Maximum atomic spin moment and gap between filled and empty levels of point defects in crystals that contain silicon from calculation

The following table gives the maximum atomic spin moment and gap between filled and empty levels for 8 point defects in crystals that contain silicon. These values come from PBEsol calculations carried out in Quantum ESPRESSO 7.5.

```
crystal    crystal structure                                                               defect  max. spin moment of an atom (μB)  gap between filled and empty levels (eV)
SiC                     Imm2  Si vacancy, −3% biaxial strain in the (110) plane, cell of 31 atoms                              0.29                                       0.0
Hf2SiGeO8              I-4m2                                                              12.5% N                              0.51                                       0.1
Si2N2O                Cmc2_1                                           Ir-doped, cell of 60 atoms                              0.35                                       0.6
SiO2                  P6_322                                                               25% Sb                              0.13                                       0.0
ZrSiO4                 F-43m                                            B-doped, cell of 24 atoms                              0.14                                       0.0
NbSi2BiO8              I-4m2                                            P-doped, cell of 36 atoms                              0.24                                       0.1
SiGeS4                   I-4                                            P-doped, cell of 30 atoms                              0.32                                       0.6
Si3N4                  I-43d                                     N interstitial, cell of 29 atoms                              0.22                                       0.1
```

- The maximum atomic spin moment spans from 0.13 μB for SiO2 with 25% Sb to 0.51 μB for Hf2SiGeO8 with 12.5% N.
- Where the maximum atomic spin moment is larger, the gap between filled and empty levels is usually larger too.
- The trend does not hold for the Si vacancy in SiC and the N interstitial in Si3N4. Although the maximum atomic spin moment of the Si vacancy in SiC is larger (0.29 μB compared with 0.22 μB), its gap between filled and empty levels is smaller, at 0.0 eV against 0.1 eV.